# Calculated defect formation energy and maximum gap near the Fermi level for a set of sulfur vacancies

The following table presents the defect formation energy and maximum gap near the Fermi level of 9 sulfur vacancies, as calculated with PBE+D3(BJ) using GPAW.

```
crystal,crystal structure,defect,defect formation energy (eV),max. gap near the Fermi level (eV)
HfS2,CdI2 type,"S vacancy, +1.5% biaxial strain in the (0001) plane, cell of 26 atoms",1.49,1.2
Sn2SeS3,P3m1,"S vacancy (site 1 of 3), cell of 23 atoms",1.89,0.4
In2SeS,P-3m1,"S vacancy, −1.5% biaxial strain in the (0001) plane, cell of 31 atoms",2.55,0.6
WMoS4,P-6m2,"S vacancy (next to 3 Mo), −3% biaxial strain in the (0001) plane, cell of 23 atoms",2.94,0.4
W2MoS6,Cm,"S vacancy (site 5 of 6), cell of 26 atoms",3.28,0.4
Ga4Se3S,P3m1,"S vacancy, cell of 31 atoms",3.35,0.4
WMo3Se4S4,P3m1,"S vacancy (site 1 of 4), cell of 35 atoms",3.63,0.5
WSeS,P-6m2,"S vacancy (site 2 of 2), cell of 35 atoms",3.65,0.4
HfSeS,P3m1,"S vacancy, +1% biaxial strain in the (0001) plane, cell of 26 atoms",4.14,1.0
```

In the present set, the defect formation energy offers no clear indication of the maximum gap near the Fermi level. Among the crystals in the table, the S vacancy in HfSeS has the highest defect formation energy, at 4.14 eV, and the S vacancy in HfS2 has the lowest defect formation energy, at 1.49 eV. Energies are given for neutral defects, with the pure elements serving as the reference for atoms added or removed.